Results for density and volume per atom of crystals that contain caesium

The table lists the density and volume per atom of 9 crystals that contain caesium, as calculated with SevenNet-l3i5 in SevenNet. It is not shown by calculations of this kind whether all of these crystals can be made, and some of them exist only on paper.

```
crystal	structure	density (g/cm³)	volume per atom (Å³)
CsRbLu2Se4	P1	5.9	30.994
Cs2TlBiI6	Fm-3m	4.5	52.696
Cs2HfI3Br3	R3m	4.5	43.823
Cs2TiI3Br3	R3m	4.1	42.030
CsCaF3	cubic perovskite	4.0	19.225
CsKSn2I6	P4/mmm	4.0	49.177
Cs2SiCl3F3	Fmm2	3.1	27.372
CsRbLi4Cl6	C2/m	2.6	24.590
CsRb	P4/mmm	1.8	101.826
```

The density ranges from 1.8 g/cm³ for CsRb to 5.9 g/cm³ for CsRbLu2Se4. No clear relation between the density and the volume per atom is seen in this table. The mean atomic mass in u, divided by the volume per atom in Å³ and multiplied by 1.6605, gives the density in g/cm³.